Values of volume per atom, density and lattice parameter c for 11 crystals of the WC type are given below. They were calculated with UPET 0.3.1 at the PET-OMAD-S level. Unlike the other columns, the mean atomic mass follows directly from the formula.

```json
[
  {"crystal": "LiMg", "volume per atom (Å³)": 20.9, "mean atomic mass (u)": 16, "density (g/cm³)": 1.24, "c (Å)": 4.993},
  {"crystal": "ScN", "volume per atom (Å³)": 11.4, "mean atomic mass (u)": 29, "density (g/cm³)": 4.28, "c (Å)": 2.801},
  {"crystal": "VN", "volume per atom (Å³)": 8.3, "mean atomic mass (u)": 32, "density (g/cm³)": 6.47, "c (Å)": 2.621},
  {"crystal": "TiAl", "volume per atom (Å³)": 16.0, "mean atomic mass (u)": 37, "density (g/cm³)": 3.88, "c (Å)": 4.685},
  {"crystal": "AlSn", "volume per atom (Å³)": 24.3, "mean atomic mass (u)": 73, "density (g/cm³)": 4.97, "c (Å)": 3.209},
  {"crystal": "TaP", "volume per atom (Å³)": 15.5, "mean atomic mass (u)": 106, "density (g/cm³)": 11.39, "c (Å)": 3.335},
  {"crystal": "TaS", "volume per atom (Å³)": 15.0, "mean atomic mass (u)": 107, "density (g/cm³)": 11.78, "c (Å)": 3.302},
  {"crystal": "TiTa", "volume per atom (Å³)": 17.4, "mean atomic mass (u)": 114, "density (g/cm³)": 10.92, "c (Å)": 4.707},
  {"crystal": "OsMo", "volume per atom (Å³)": 14.6, "mean atomic mass (u)": 143, "density (g/cm³)": 16.32, "c (Å)": 4.451},
  {"crystal": "PbSb", "volume per atom (Å³)": 28.2, "mean atomic mass (u)": 164, "density (g/cm³)": 9.68, "c (Å)": 5.669},
  {"crystal": "PbBi", "volume per atom (Å³)": 30.1, "mean atomic mass (u)": 208, "density (g/cm³)": 11.48, "c (Å)": 5.731}
]
```

Of all crystals listed, PbBi has the largest volume per atom (30.1 Å³) and VN the smallest (8.3 Å³). In most cases, the crystal with the larger lattice parameter c also has the larger volume per atom. Compare TiAl with AlSn. The lattice parameter c is 4.685 Å for TiAl and 3.209 Å for AlSn. The volume per atom is 16.0 Å³ for TiAl and 24.3 Å³ for AlSn, so TiAl has the smaller volume per atom despite its larger lattice parameter c.